**Tabulated minimum direct gaps of crystals of space group Cm**

Calculations with PBE, carried out in GPAW, provide the minimum direct gaps of the 7 crystals of space group Cm listed below. The values of mean atomic mass were taken from the formulas and are not outputs of the calculations.

```
crystal	minimum direct gap (eV)	mean atomic mass (u)
HfTi2Si3C6	1.2	35.88
ZrHf2SiO8	3.7	50.36
Ga3In2P5	1.0	59.37
MgSn5O6	1.7	59.49
LaTa2AlS8	1.0	65.36
Zn2Cd4Te3Se3	0.5	100.01
ScSb3Te3Se3	0.9	102.99
```

The largest minimum direct gap in the table belongs to ZrHf2SiO8 (3.7 eV). The smallest belongs to Zn2Cd4Te3Se3 (0.5 eV). A tendency is apparent: where the mean atomic mass is higher, the minimum direct gap is usually smaller. One exception is ZrHf2SiO8, compared with HfTi2Si3C6. Although the mean atomic mass of ZrHf2SiO8 is higher (50.36 u against 35.88 u), its minimum direct gap (3.7 eV) is larger than that of HfTi2Si3C6 (1.2 eV).